The band gap, ionisation energy and electron affinity of 6 single layers were determined by PBEsol+D3(BJ) calculations in SIESTA and are presented below. The crystal structures entering these calculations had been optimized with r2SCAN+D3(BJ).

| crystal | band gap (eV) | ionisation energy (eV) | electron affinity (eV) |
|---|---|---|---|
| GaInS3 | 2.16 | 6.64 | 4.5 |
| In2SeS | 1.92 | 5.49 | 3.6 |
| Ge3As2P | 1.68 | 5.41 | 3.7 |
| AlSe | 1.60 | 5.00 | 3.4 |
| Bi3SbTe6 | 0.87 | 5.24 | 4.4 |
| BiSbTe2Se | 0.74 | 5.18 | 4.4 |

The largest band gap in the table, 2.16 eV, belongs to GaInS3, and the smallest, 0.74 eV, to BiSbTe2Se. With some exceptions, the crystals with a larger band gap also show a higher ionisation energy. A counterexample is given by AlSe and Bi3SbTe6. With a band gap of 1.60 eV, AlSe exceeds Bi3SbTe6 (0.87 eV) in this respect, but its ionisation energy, 5.00 eV, is lower than the 5.24 eV found for Bi3SbTe6.